The following table holds the formation energy, shear modulus and mean nearest-neighbour distance of 16 crystals of space group P2/m. Each value was obtained from a MACE-MPA-0 calculation in MACE 0.3.16.

| crystal | formation energy (eV/atom) | shear modulus (GPa) | mean nearest-neighbour distance (Å) |
|---|---|---|---|
| Sc5InN6 | −1.588 | 139.2 | 2.246 |
| Zr2TiSnTe8 | −0.649 | 8.3 | 2.855 |
| Y2Sc2AlInSb6 | −0.565 | 26.9 | 2.992 |
| Ti3Nb2Ru5 | −0.538 | 67.0 | 2.658 |
| ZnHgPb6Se8 | −0.486 | 14.6 | 2.781 |
| Pb4Te2SeS | −0.484 | 21.5 | 3.123 |
| Zn4Te2SeS | −0.303 | 26.9 | 2.689 |
| MnFe3NiPt3 | −0.208 | 82.6 | 2.605 |
| Al5Co | −0.109 | 34.2 | 2.611 |
| CoAgAu2Sn4 | −0.091 | 23.6 | 2.678 |
| OsMoTe2Se2 | −0.087 | 41.2 | 2.557 |
| MnFe4Pd5 | −0.073 | 67.9 | 2.680 |
| Fe7Co | −0.009 | 99.5 | 2.481 |
| CoNiPdPt | 0.022 | 87.2 | 2.645 |
| Si5Sn | 0.083 | 37.7 | 2.411 |
| NiPtRu2 | 0.114 | 132.5 | 2.676 |

Where the shear modulus is higher, the mean nearest-neighbour distance is usually smaller. One exception is NiPtRu2. Its shear modulus of 132.5 GPa exceeds the 37.7 GPa of Si5Sn, but its mean nearest-neighbour distance (2.676 Å) is larger than that of Si5Sn (2.411 Å). The shear modulus is highest for Sc5InN6 (139.2 GPa). It is lowest for Zr2TiSnTe8 (8.3 GPa).